This table holds 16 films with (11-20) faces. The mean nearest-neighbour distance and surface energy shown for each were calculated with PET-MAD-S 1.6 in UPET.

```
crystal,crystal structure,film,mean nearest-neighbour distance (Å),surface energy (J/m²)
Ag3Pd(11-20),P-6m2,7.1 Å,2.760,1.2
Al3Ag(11-20),P-6m2,7.2 Å,2.717,1.0
Al2GaInSb4(11-20),R3m,11.0 Å,2.673,0.6
PdPtTe2(11-20),R3m,4.0 Å,2.554,0.6
CaLiGaAs2(11-20),P3m1,6.2 Å,2.538,0.7
CaZn2As2(11-20),P-3m1,4.2 Å,2.520,0.7
Sr2ClF3(11-20),R3m,6.3 Å,2.431,0.6
TiNbAlC(11-20),P6_3mc,7.7 Å,2.236,2.7
TaN(11-20),WC type,5.9 Å,2.106,3.3
ScCu2IN2(11-20),P-6m2,8.1 Å,2.099,0.6
Ga2AsN(11-20),R3m,7.1 Å,2.039,0.3
Li4NCl(11-20),R-3m,5.4 Å,1.992,0.5
TaGaC2(11-20),R3m,3.4 Å,1.937,1.9
AlGaPN(11-20),R3m,10.3 Å,1.936,0.4
InAlN2(11-20),R3m,5.0 Å,1.888,1.7
GaAlN2(11-20),P3m1,9.5 Å,1.860,2.2
```

The mean nearest-neighbour distance ranges from 1.860 Å for GaAlN2(11-20) up to 2.760 Å for Ag3Pd(11-20). In this table, mean nearest-neighbour distance and surface energy are not related in any clear way. The mean nearest-neighbour distance of TaGaC2(11-20) (1.937 Å) is close to that of AlGaPN(11-20) (1.936 Å). Their surface energies, 1.9 J/m² and 0.4 J/m², differ clearly.